Comparing Young's modulus and elastic constant C44 across crystals that contain tellurium

Below are 12 crystals that contain tellurium. Their Young's modulus and elastic constant C44 come from calculations with r2SCAN+rVV10 in the unnamed plane-wave code.

| crystal | Young's modulus (GPa) | C44 (GPa) |
|---|---|---|
| Te2C (Pa-3) | 9 | 3.72 |
| ReTeS (R3m) | 51 | 7.25 |
| Al4TeSe2S (P3m1) | 46 | 8.24 |
| InTe (P6_3/mmc) | 33 | 8.43 |
| In4TeSe2S (P3m1) | 38 | 9.69 |
| Mo3Te5Se (R3) | 58 | 11.33 |
| Sc4GeTe7 (P-3m1) | 51 | 14.32 |
| PbTe (rock salt) | 68 | 15.22 |
| MoTeS (R3m) | 82 | 15.61 |
| MoTeSe (P6_3mc) | 79 | 17.39 |
| WMoTe4 (P-6m2) | 74 | 18.65 |
| Sr2CuTeO6 (I4/m) | 152 | 47.29 |

There is a trend in the table. Crystals with a higher Young's modulus tend to have a higher elastic constant C44. The trend does not hold for ReTeS and In4TeSe2S. ReTeS has a Young's modulus of 51 GPa and In4TeSe2S one of 38 GPa. Still, the elastic constant C44 of ReTeS is lower: 7.25 GPa against 9.69 GPa. The same happens with MoTeS and WMoTe4. MoTeS has a higher Young's modulus than WMoTe4, 82 GPa compared with 74 GPa. Its elastic constant C44 is lower, though: 15.61 GPa compared with 18.65 GPa. The highest Young's modulus belongs to Sr2CuTeO6, with 152 GPa. The lowest Young's modulus belongs to Te2C, with 9 GPa.